## The minimum optical phonon frequency and maximum zone-centre phonon frequency without LO shift of crystals of four elements

The table below holds 11 crystals of four elements. Its columns give the minimum optical phonon frequency and maximum zone-centre phonon frequency without LO shift. The values come from calculations with PBEsol+D3 in SIESTA. Unlike the other columns, the mean atomic mass is not computed. It is taken from the formula.

```
crystal              mean atomic mass (u)  min. optical phonon at Γ (cm⁻¹)  max. phonon at Γ, no LO shift (cm⁻¹)
Mg2ZnCdO4 (Pm)                         36                             64.2                                 592.6
AlGaIn2O6 (P-6m2)                      42                             86.4                                 734.9
Zn6Te3SeS2 (P31m)                      77                             36.2                                 328.4
BaNa3LuSe4 (P-43m)                     77                             20.5                                 232.4
AlInBiP (P3m1)                         95                             32.9                                 409.6
AgBiPCl (R3m)                          96                             70.1                                 295.0
Mg2HgTe2Se (I-4m2)                     97                             18.3                                 284.0
GaIn3Sb2As2 (P-4m2)                   101                             40.3                                 223.4
InSbTeSe2 (R3m)                       104                             61.4                                 191.7
GaIn3Bi2As2 (P-4m2)                   123                             22.6                                 207.8
Cd2HgTe2Se (I-4m2)                    127                             19.1                                 188.3
```

The highest maximum zone-centre phonon frequency without LO shift in the table is that of AlGaIn2O6. The lowest is that of Cd2HgTe2Se. A higher mean atomic mass usually means a lower maximum zone-centre phonon frequency without LO shift in this table. The link is a tendency, not an exact one. One exception is AgBiPCl against BaNa3LuSe4. AgBiPCl has the higher mean atomic mass (96 u against 77 u). Yet its maximum zone-centre phonon frequency without LO shift is higher: 295.0 cm⁻¹ against 232.4 cm⁻¹. Split the table into two groups. The 5 crystals that contain selenium average 245.0 cm⁻¹ in maximum zone-centre phonon frequency without LO shift. The rest average 410.6 cm⁻¹.